Effective hole masses computed for crystals of two elements

Here are 10 crystals of two elements with their effective hole masses. The values were calculated with PBE, using CP2K 2026.2. Before these calculations, the structures were relaxed with PBEsol, which is a different method from the one used for the values here. The mean atomic mass column did not need any calculation, since it comes straight from the chemical formula.

| crystal | hole mass (mₑ) | mean atomic mass (u) |
|---|---|---|
| ScN (P6_3/mmc) | 0.341 | 29 |
| SiC (P3m1) | 0.581 | 20 |
| Sc2O3 (P-3m1) | 0.813 | 28 |
| SiS2 (P6_222) | 0.941 | 31 |
| NaS (P-62m) | 1.014 | 28 |
| Sn3O4 (P4_2/mbc) | 1.036 | 60 |
| Ta2O5 (Pmmn) | 2.119 | 63 |
| CsO (Immm) | 2.256 | 74 |
| Ag2O3 (Fdd2) | 3.129 | 53 |
| Ge3N4 (P6_3/m) | 7.020 | 39 |

There is a tendency for a higher mean atomic mass to go with a larger effective hole mass. It is a tendency, not a strict rule. An example that does not fit is Ta2O5, whose mean atomic mass of 63 u is higher than the 39 u of Ge3N4, while its effective hole mass, at 2.119 mₑ, is smaller than the 7.020 mₑ of Ge3N4. The effective hole mass ranges from 0.341 mₑ for ScN up to 7.020 mₑ for Ge3N4.